### Crystals of three elements: density and mean nearest-neighbour distance

The density and mean nearest-neighbour distance below were calculated for 15 crystals of three elements with PBEsol, using SIESTA.

| crystal | structure | density (g/cm³) | mean nearest-neighbour distance (Å) |
|---|---|---|---|
| In3Cu3Sn2 | Pmm2 | 7.79 | 2.692 |
| NiCu2Ag | F-43m | 9.75 | 2.532 |
| Hf3Ni2Si3 | Cmcm | 10.24 | 2.439 |
| Ga5As2P3 | R3m | 4.57 | 2.391 |
| LaInO3 | cubic perovskite | 7.05 | 2.243 |
| Si4Ge3C | P3m1 | 3.81 | 2.220 |
| HfTiN2 | R-3m | 10.10 | 2.174 |
| Zn3CdO4 | R-3m | 7.47 | 2.155 |
| Mg3ZnO4 | R-3m | 4.40 | 2.115 |
| MoSO | Cmmm | 5.68 | 2.114 |
| NaFeF3 | Cmcm | 3.98 | 2.101 |
| LiScF4 | R-3m | 3.21 | 2.098 |
| SrSb2O6 | P-31m | 5.32 | 2.088 |
| Sc2SnO5 | Cmcm | 4.43 | 2.037 |
| NbAlO4 | Imm2 | 3.03 | 1.835 |

Crystals with a higher density mostly have a larger mean nearest-neighbour distance as well. Against this tendency, the density of SrSb2O6 exceeds that of Si4Ge3C (5.32 g/cm³ against 3.81 g/cm³), while its mean nearest-neighbour distance is smaller: 2.088 Å against 2.220 Å. Zn3CdO4 likewise runs against the trend. Its density of 7.47 g/cm³ is higher than the 4.57 g/cm³ of Ga5As2P3, while its mean nearest-neighbour distance of 2.155 Å is smaller than the 2.391 Å of Ga5As2P3. Of all entries, Hf3Ni2Si3 has the highest density (10.24 g/cm³) and NbAlO4 the lowest (3.03 g/cm³).